## Change in volume per atom and distance to the site's neighbours of point defects in crystals that contain silicon: calculated values

For 9 point defects in crystals that contain silicon, the change in volume per atom and distance to the site's neighbours were computed with PBEsol in VASP 6.6.1, and the results appear in the table.

\begin{tabular}{lrrrr}
\hline
crystal & crystal structure & defect & change in volume (\%) & mean distance to neighbours (Å) \\
\hline
CoPdSi4 & P4/mmm & Fe-doped, cell of 24 atoms & -2.58 & 2.34 \\
SiGe & Imm2 & 20\% S & -2.56 & 2.27 \\
Si3Ge4Sn & P-43m & Mg-doped, cell of 32 atoms & -0.16 & 2.55 \\
SiSn & R3m & 6.67\% Sb & 0.74 & 2.64 \\
Ti5Pd3Si8 & Pm & Au-doped, cell of 32 atoms & 0.94 & 2.65 \\
V3Si & Pm-3n & 25\% Zn & 1.09 & 2.66 \\
Si & I4\_1/amd & 3.12\% In & 2.68 & 2.76 \\
SiGeSn2 & P-4m2 & 25\% Sb & 3.39 & 2.84 \\
WSi2 & I4/mmm & 10\% Bi & 6.82 & 2.78 \\
\hline
\end{tabular}

Crystals with a larger change in volume per atom mostly had a larger distance to the site's neighbours as well. One exception was SiGe with 20% S compared with Fe-doped CoPdSi4. Its change in volume per atom was larger, at -2.56 % versus -2.58 %, but its distance to the site's neighbours, at 2.27 Å, was smaller than the 2.34 Å of Fe-doped CoPdSi4. The change in volume per atom ranged from -2.58 % for Fe-doped CoPdSi4 to 6.82 % for WSi2 with 10% Bi.